### Computed band gaps for crystals of three elements

The table lists the band gaps of 9 crystals of three elements, calculated with r2SCAN+rVV10 in VASP 6.6.1. Geometries come from a separate, earlier relaxation with PBEsol. The mean atomic mass is independent of the calculations, being determined by the formula.

\begin{tabular}{lrrr}
\hline
crystal & structure & band gap (eV) & mean atomic mass (u) \\
\hline
ZrHfO4 & P2\_1/m & 4.83 & 55.62 \\
GaAlN2 & P4/mmm & 1.66 & 31.18 \\
Sc2CS & P3m1 & 1.48 & 33.50 \\
ZnRh2O4 & spinel & 1.34 & 47.89 \\
Al2SbAs & R3m & 0.87 & 62.66 \\
Nb4AsP3 & Pmm2 & 0.00 & 67.43 \\
Fe2CoPt5 & P4/mmm & 0.00 & 143.25 \\
InAg2Sn & P4/mmm & 0.00 & 112.32 \\
FeCoNi & P3m1 & 0.00 & 57.82 \\
\hline
\end{tabular}

Ordered by mean atomic mass, the crystals fall roughly into the reverse order of band gap. Compared with Sc2CS, ZrHfO4 has a higher mean atomic mass (55.62 u against 33.50 u) but a larger band gap (4.83 eV against 1.48 eV), contrary to the trend.